**Films that contain cadmium and their electron affinity, band gap, surface energy and mean nearest-neighbour distance**

This table covers 11 films that contain cadmium. It gives their electron affinity, band gap, surface energy and mean nearest-neighbour distance, calculated with PBE. The program was GPAW.

```
crystal,crystal structure,film,electron affinity (eV),band gap (eV),surface energy (J/m²),mean nearest-neighbour distance (Å)
Cs2CdF4(001),I4/mmm,7.4 Å,1.431,3.961,0.1,2.5064
Li4CdP2(11-20),R-3m,8.7 Å,3.166,1.055,0.5,2.4428
Mg2Cd3Te4Se(010),Cm,4.6 Å,3.419,2.272,0.2,2.6862
Li2CdSiGe2(11-20),R3m,4.3 Å,3.452,0.454,0.4,2.5430
CdSnTe3(11-20),R3m,4.4 Å,3.953,1.085,0.0,2.8537
MgCdSeS(11-20),R3m,8.4 Å,4.009,2.157,0.4,2.4730
Cd5Te2Se3(100),Imm2,6.8 Å,4.046,1.450,0.3,2.6676
MnCdPI(11-20),P3m1,3.9 Å,4.069,0.440,0.1,2.5818
CdSbS2Cl(001),Pnma,19.2 Å,4.506,0.904,0.2,2.5350
Cd2SnO4(010),Pbam,10.1 Å,5.232,0.665,0.7,2.1183
CdSnO3(001),Pnma,11.1 Å,5.936,0.678,1.0,2.1122
```

The mean nearest-neighbour distance and the surface energy tend to move in opposite directions. A larger mean nearest-neighbour distance usually comes with a lower surface energy. Not every pair fits. For Cd5Te2Se3(100) the mean nearest-neighbour distance is 2.6676 Å and the surface energy is 0.3 J/m². For Cs2CdF4(001) they are 2.5064 Å and 0.1 J/m². The surface energy of Cd5Te2Se3(100) is higher, although its mean nearest-neighbour distance is larger.